Band gaps of crystals that contain bromine

For 10 crystals that contain bromine we calculated the band gaps with r2SCAN, using GPAW 26.7.0. The results are collected in the table below. Structural relaxation had been performed separately, using rev-vdW-DF2, before the properties were calculated. The mean atomic mass is not a calculated quantity but follows directly from the chemical formula.

| crystal | band gap (eV) | mean atomic mass (u) |
|---|---|---|
| LuSBr (Pmmn) | 3.16 | 95.64 |
| GaTlBr2Cl2 (C2/m) | 2.31 | 84.14 |
| CoBr2Cl (Cmcm) | 1.16 | 63.55 |
| CuSn2SbBr8 (P4mm) | 0.56 | 88.50 |
| TiIrBr6 (C2/c) | 0.27 | 89.94 |
| WSbBr (P-6m2) | 0.00 | 128.50 |
| FeBr2 (CdI2 type) | 0.00 | 71.88 |
| NbWP2Br2 (P-6m2) | 0.00 | 83.08 |
| RhSBr (Pmmn) | 0.00 | 71.62 |
| AgSn2SbBr8 (P4mm) | 0.00 | 92.19 |

Within this set, the mean atomic mass does not vary with the band gap in any systematic way.